Comparing minimum optical phonon frequency, density and Debye temperature across crystals of space group Fmm2

The table below gives the minimum optical phonon frequency, density and Debye temperature for 11 crystals of space group Fmm2. All numbers come from SevenNet-0 calculations run in SevenNet.

| crystal | min. optical phonon at Γ (cm⁻¹) | density (g/cm³) | elastic Debye temperature (K) |
|---|---|---|---|
| CrW3C2N2 | 52 | 13.48 | 374.87 |
| La3Fe4Os4B6 | 59 | 10.75 | 325.85 |
| La3Fe4Ir4B6 | 65 | 10.72 | 317.63 |
| TiTaNbAl9 | 52 | 4.88 | 309.40 |
| Co5Ir3 | 73 | 14.78 | 274.47 |
| MgCu2SiSe2S2 | 65 | 4.04 | 272.63 |
| ZnAg2GeSe2S2 | 41 | 4.99 | 189.42 |
| MgAg2GeSe2S2 | 40 | 4.47 | 184.14 |
| Zr5HfAgAu2 | 42 | 9.89 | 179.67 |
| CdAg2GeSe2S2 | 35 | 5.06 | 163.58 |
| Ag2HgGeSe2S2 | 21 | 5.72 | 149.60 |

The Debye temperature ranges from 149.60 K for Ag2HgGeSe2S2 to 374.87 K for CrW3C2N2. The Debye temperature and the minimum optical phonon frequency seem to rise together. There may be exceptions to this. Comparing CrW3C2N2 and Co5Ir3 shows an exception. The Debye temperature is higher for CrW3C2N2 (374.87 K) than for Co5Ir3 (274.47 K). The minimum optical phonon frequency, however, is lower for CrW3C2N2 (52 cm⁻¹) than for Co5Ir3 (73 cm⁻¹). I split the table into two groups. The 5 crystals that contain silver have a mean Debye temperature of 173.28 K. For the rest, the mean is 312.48 K.